The table below lists the minimum direct gap and ionisation energy of 7 films with (001) faces, calculated with vdW-DF-C09 in SIESTA 5.4.2.

| crystal | crystal structure | film | minimum direct gap (eV) | ionisation energy (eV) |
|---|---|---|---|---|
| NaClO3(001) | P2_1/m | 18.7 Å | 4.612 | 6.61 |
| RbAg2Br3(001) | – | 10 Å, Ag at the surface | 1.603 | 6.54 |
| RbK2Br3(001) | – | 10 Å, K at the surface | 4.558 | 5.69 |
| RbBr(001) | – | 10 Å, Rb at the surface | 4.630 | 5.53 |
| CsCl(001) | rock salt | 13.8 Å | 5.076 | 5.51 |
| Cs2RbBr3(001) | – | 10 Å, Cs at the surface | 4.799 | 5.14 |
| LiBeAs(001) | P4/nmm | 6.1 Å | 1.568 | 3.18 |

Of all crystals in the table, NaClO3(001) has the highest ionisation energy (6.61 eV), and LiBeAs(001) has the lowest ionisation energy (3.18 eV). In this table, the ionisation energy and the minimum direct gap show no clear relation. Compare NaClO3(001) and RbAg2Br3(001). Their ionisation energy is almost equal, at 6.61 eV and 6.54 eV, while the minimum direct gap is 4.612 eV for NaClO3(001) and 1.603 eV for RbAg2Br3(001).